Below are 16 crystals of space group Cm with their density, volume per atom and effective electron mass, as calculated using VASP with r2SCAN+D3(BJ).

```
crystal	density (g/cm³)	volume per atom (Å³)	electron mass (mₑ)
NaLiSi4N6	3.116	10.05	0.49
AlB4As2N3	3.265	13.33	0.55
GaB4As2N3	3.745	13.52	0.53
InB4As2N3	4.188	13.88	0.47
ZnCdBr2Cl2	4.528	24.97	0.33
Ga2In2SeS3	4.574	24.70	0.19
AlGa2In3Se3S3	4.613	25.32	0.20
Ga2In2Te2SeS	5.224	29.22	0.14
GaIn3Te2SeS	5.277	30.69	0.13
Bi3SbS8	5.813	23.93	0.48
In5BiSe9	6.282	26.32	0.40
BiSb3Te5Se	6.597	32.50	0.14
WMoTeS3	7.010	19.88	0.55
Bi3SbTe6	7.301	34.44	0.12
W3Se2S4	8.218	18.81	0.57
Hg4Se3S	8.294	26.81	0.34
```

The largest effective electron mass in the table belongs to W3Se2S4 (0.57 mₑ), the smallest to Bi3SbTe6 (0.12 mₑ). Crystals with a larger volume per atom mostly have a smaller effective electron mass, though not in every case. Against the tendency, W3Se2S4 shows a larger volume per atom than NaLiSi4N6 (18.81 Å³ vs. 10.05 Å³), while its effective electron mass is larger (0.57 mₑ vs. 0.49 mₑ). Mean effective electron mass: 0.51 mₑ for the 4 crystals that contain nitrogen, 0.30 mₑ for all others.